# Computed volume per atom and density of crystals of two elements

Values of volume per atom and density were calculated for 14 crystals of two elements using GFN1-xTB in tblite and are tabulated here. No calculation is needed for the mean atomic mass, which is fixed by the formula.

```
crystal,mean atomic mass (u),volume per atom (Å³),density (g/cm³)
Si5C7 (Cm),18.7,10.310,3.0
Ti9Nb (P-6m2),52.4,17.172,5.1
AlP (rock salt),29.0,17.364,2.8
BeSe (P-3m1),44.0,19.202,3.8
Ge15C (Amm2),68.8,22.720,5.0
Si7Sn (C2/m),39.4,22.937,2.9
Si3Sn (P3),50.7,24.048,3.5
Si7Sn3 (Imm2),55.3,24.562,3.7
Ge15Pb (P3m1),81.0,25.232,5.3
Ge7Sn (R3m),78.4,25.265,5.2
Si3Sn2 (C2/m),64.3,25.294,4.2
Ge7Sn3 (Imm2),86.5,26.486,5.4
Ge2Sn (I-4m2),88.0,26.801,5.5
CuI2 (P4/mmm),105.8,37.207,4.7
```

The largest and smallest values of volume per atom are found for CuI2 (37.207 Å³) and Si5C7 (10.310 Å³) respectively. Ranked by mean atomic mass, the crystals largely follow the same ranking in volume per atom, but the match is not exact. The tendency does not hold for Ti9Nb and Si7Sn. Although Ti9Nb has a higher mean atomic mass (52.4 u against 39.4 u), its volume per atom is smaller (17.172 Å³ against 22.937 Å³).